## Tin-doped crystals that contain phosphorus and their change in volume per atom and distance to the site's neighbours

The table lists 7 tin-doped crystals that contain phosphorus. For each one it gives the change in volume per atom and distance to the site's neighbours. All values were calculated with r2SCAN+D3(BJ) in the unnamed code.

| crystal | crystal structure | defect | change in volume (%) | mean distance to neighbours (Å) |
|---|---|---|---|---|
| Al4As3P | Amm2 | Sn-doped, cell of 64 atoms | 0.6 | 2.585 |
| Ga2In2As3P | R3m | Sn-doped, cell of 32 atoms | 1.0 | 2.589 |
| AlP | NiAs type | Sn-doped, cell of 72 atoms | 1.0 | 2.609 |
| Al4Ga2P3N3 | P3m1 | Sn-doped, cell of 48 atoms | 1.3 | 2.418 |
| Cu3PSe4 | I-42m | Sn-doped, cell of 40 atoms | 1.8 | 2.545 |
| Al3CuP2Se2 | P-4m2 | Sn-doped, cell of 32 atoms | 2.4 | 2.562 |
| BP | wurtzite | Sn-doped, cell of 72 atoms | 2.6 | 2.327 |

As a rule, a larger distance to the site's neighbours comes with a smaller change in volume per atom. There may be exceptions. The trend is not strict. For Sn-doped Al3CuP2Se2 the distance to the site's neighbours is 2.562 Å, for Sn-doped Al4Ga2P3N3 it is 2.418 Å. So Sn-doped Al3CuP2Se2 has the larger distance to the site's neighbours. But the change in volume per atom of Sn-doped Al3CuP2Se2 (2.4 %) is larger than that of Sn-doped Al4Ga2P3N3 (1.3 %). The distance to the site's neighbours spans from 2.327 Å for Sn-doped BP to 2.609 Å for Sn-doped AlP.